For 11 crystals that contain gallium, the table gives density of states near the Fermi level, mean nearest-neighbour distance and density as calculated with PBE in Quantum ESPRESSO 7.5.

| crystal | DOS within 0.2 eV of the Fermi level (states/eV per atom) | mean nearest-neighbour distance (Å) | density (g/cm³) |
|---|---|---|---|
| Ga2PN (P3m1) | 0.1 | 2.089 | 4.75 |
| AlGaSbN (Pmm2) | 0.3 | 2.159 | 5.10 |
| GaB3As4 (R3m) | 0.1 | 2.126 | 5.16 |
| Ga2SbAs (R3m) | 0.0 | 2.540 | 5.21 |
| Ga3InAsN3 (Amm2) | 0.1 | 2.054 | 5.93 |
| GaIn4As2N3 (R3m) | 0.2 | 2.254 | 6.05 |
| GaInAs2 (P4/mmm) | 0.4 | 2.819 | 6.19 |
| GaIn4As4P (I4mm) | 0.6 | 2.743 | 6.35 |
| La2GaCd (Amm2) | 1.0 | 3.106 | 6.58 |
| GaAuSe2 (P3m1) | 0.2 | 2.513 | 6.60 |
| GaFe3 (Cu3Au type) | 0.4 | 2.590 | 8.02 |

A higher density of states near the Fermi level tends to go with a larger mean nearest-neighbour distance. Against this tendency, AlGaSbN has a higher density of states near the Fermi level than Ga2SbAs (0.3 states/eV per atom against 0.0 states/eV per atom) and yet a smaller mean nearest-neighbour distance (2.159 Å against 2.540 Å). Of all entries, La2GaCd has the highest density of states near the Fermi level (1.0 states/eV per atom) and Ga2SbAs the lowest (0.0 states/eV per atom).